Below are 11 tungsten-doped crystals with their density of states near the Fermi level, change in volume per atom and distance to the site's neighbours, as calculated in the unnamed plane-wave code with PBEsol.

| crystal | crystal structure | defect | DOS within 0.4 eV of the Fermi level (states/eV per atom) | change in volume (%) | mean distance to neighbours (Å) |
|---|---|---|---|---|---|
| Hf5NbC6 | P-3m1 | W-doped, cell of 48 atoms | 0.214 | −0.39 | 2.22 |
| ScB2 | P6/mmm | W-doped, cell of 24 atoms | 0.224 | −3.03 | 2.44 |
| Cu3SbSe4 | I-42m | W-doped, cell of 32 atoms | 0.343 | −1.47 | 2.37 |
| TiCo2NiSi5 | Imm2 | W-doped, cell of 36 atoms | 0.348 | −0.02 | 2.58 |
| TaAlCo2 | Heusler | W-doped, cell of 32 atoms | 0.590 | −0.36 | 2.52 |
| Zr4Ta3VC4N4 | P3m1 | W-doped, cell of 32 atoms | 0.608 | −0.67 | 2.18 |
| ScAl | CsCl type | W-doped, cell of 32 atoms | 0.673 | −1.13 | 2.82 |
| Ru7Mo | Cmm2 | W-doped, cell of 32 atoms | 0.806 | 0.11 | 2.68 |
| Sc7P3 | P6_3mc | W-doped, cell of 40 atoms | 0.938 | −1.45 | 2.56 |
| IrMo3 | P4_2/mmc | W-doped, −1.2% biaxial strain in the (001) plane, cell of 32 atoms | 1.041 | 0.14 | 2.86 |
| TaCo2 | cubic Laves | W-doped, cell of 24 atoms | 1.425 | −0.57 | 2.76 |

- The distance to the site's neighbours ranges from 2.18 Å for W-doped Zr4Ta3VC4N4 up to 2.86 Å for W-doped IrMo3.
- On the whole, the density of states near the Fermi level and the distance to the site's neighbours go up together: a higher density of states near the Fermi level tends to come with a larger distance to the site's neighbours.
- W-doped Zr4Ta3VC4N4 and W-doped ScB2 do not follow this. The density of states near the Fermi level of W-doped Zr4Ta3VC4N4 is higher (0.608 states/eV per atom versus 0.224 states/eV per atom), but its distance to the site's neighbours of 2.18 Å is smaller than the 2.44 Å of W-doped ScB2.